Crystals that contain chromium: elastic constant C33 and maximum atomic spin moment

What follows is a table of 11 crystals that contain chromium. The elastic constant C33 and maximum atomic spin moment in it were calculated at the PBEsol level with VASP 6.6.1.

```
crystal    structure  C33 (GPa)  max. spin moment of an atom (μB)
CsCrS2          R-3m      115.6                             2.924
NaCrS2         P-3m1      110.2                             2.879
Ba2MnCrO6     P4/mmm      285.4                             2.872
LiCrS2         P-3m1      103.9                             2.848
CrAgS2         P-3m1      137.0                             2.847
ZrCrN2        P4/mmm      555.6                             2.674
TaCrC2        P4/mmm      629.3                             2.009
CrP2          P6/mmm      117.0                             1.997
NbCrC2        P4/mmm      605.1                             1.766
CrMoC2        P4/mmm      717.4                             1.749
HfCrC2        P4/mmm      512.7                             1.661
```

The highest elastic constant C33 in the table belongs to CrMoC2 (717.4 GPa). The lowest belongs to LiCrS2 (103.9 GPa). There is a general tendency for the maximum atomic spin moment to be smaller when the elastic constant C33 is higher, but it is a tendency, not a strict rule.

For TaCrC2 and HfCrC2, the elastic constant C33 is 629.3 GPa and 512.7 GPa, and the maximum atomic spin moment is 2.009 μB and 1.661 μB. Here the crystal with the higher elastic constant C33 has the larger maximum atomic spin moment, against the tendency. Splitting the table helps here: 4 crystals contain carbon, with a mean elastic constant C33 of 616.1 GPa, while the others average 203.5 GPa.